The 12 zinc-doped crystals in the table below were calculated with PBE+D3(BJ) in GPAW 26.7.0, and for each we give the change in volume per atom and substitution energy.

| crystal | crystal structure | defect | change in volume (%) | substitution energy (eV) |
|---|---|---|---|---|
| CdPbTe2 | R3m | Zn-doped, cell of 28 atoms | −1.4 | −0.16 |
| GaTe | P-6m2 | Zn-doped, cell of 32 atoms | −1.3 | 0.31 |
| Ga3InSe2S2 | P3m1 | Zn-doped, cell of 32 atoms | −2.3 | 0.53 |
| GaIn3Se3S | P3m1 | Zn-doped, cell of 32 atoms | −1.1 | 0.54 |
| GaInSe2 | P-6m2 | Zn-doped, cell of 32 atoms | −2.3 | 0.55 |
| GaInSeS | R3m | Zn-doped, cell of 28 atoms | −2.1 | 0.64 |
| InS | P6_3/mmc | Zn-doped, cell of 32 atoms | −1.7 | 0.68 |
| GaInS2 | R3m | Zn-doped, cell of 28 atoms | −1.0 | 0.69 |
| GaS | R-3m | Zn-doped, cell of 28 atoms | −1.0 | 0.81 |
| Ga8Se5S3 | P3m1 | Zn-doped, cell of 48 atoms | −0.8 | 0.81 |
| Ga4SeS3 | Cm | Zn-doped, cell of 32 atoms | −1.0 | 0.83 |
| Ga2SeS | P-6m2 | Zn-doped, cell of 32 atoms | −0.7 | 0.97 |

- Looking at the substitution energy, the largest value belongs to Zn-doped Ga2SeS (0.97 eV) and the smallest to Zn-doped CdPbTe2 (−0.16 eV).
- The change in volume per atom and the substitution energy largely go together in this set: a larger change in volume per atom usually comes with a higher substitution energy.
- Compare Zn-doped CdPbTe2 and Zn-doped GaInSe2. Zn-doped CdPbTe2 has the larger change in volume per atom, −1.4 % against −2.3 %, yet the substitution energy of Zn-doped CdPbTe2, at −0.16 eV, is lower than the 0.55 eV of Zn-doped GaInSe2.

The defects considered here are neutral. Their energies are given for atoms exchanged with the pure elements.